**Computed values: band gaps of crystals of space group Pmm2 that contain phosphorus**

Quantum ESPRESSO was used with LDA to calculate the band gaps of 8 crystals of space group Pmm2 that contain phosphorus. The table gives the results. The structures used here come from an earlier relaxation with PBEsol. The mean atomic mass comes from the formula alone. No calculation is needed for it.

\begin{tabular}{lrr}
\hline
crystal & band gap (eV) & mean atomic mass (u) \\
\hline
Pd3AsP & 0.00 & 85 \\
AlIn3Sb2PN & 0.00 & 82 \\
CuPd2AsP & 0.00 & 76 \\
Al4BiSbP2 & 0.19 & 63 \\
AlIn3P4 & 0.93 & 62 \\
Cu3AsP & 0.00 & 59 \\
Al3BAs2P2 & 0.57 & 38 \\
Mg3AsP & 1.09 & 36 \\
\hline
\end{tabular}

The band gap tends to fall as the mean atomic mass rises. It is mostly smaller where the mean atomic mass is higher. Al4BiSbP2 and Cu3AsP break the tendency. With 63 u, the mean atomic mass of Al4BiSbP2 is higher than the 59 u of Cu3AsP. Its band gap, 0.19 eV, is larger than the 0.00 eV of Cu3AsP. With 63 u and 62 u, the mean atomic mass of Al4BiSbP2 and AlIn3P4 is nearly the same. The band gap of Al4BiSbP2 is 0.19 eV, that of AlIn3P4 is 0.93 eV.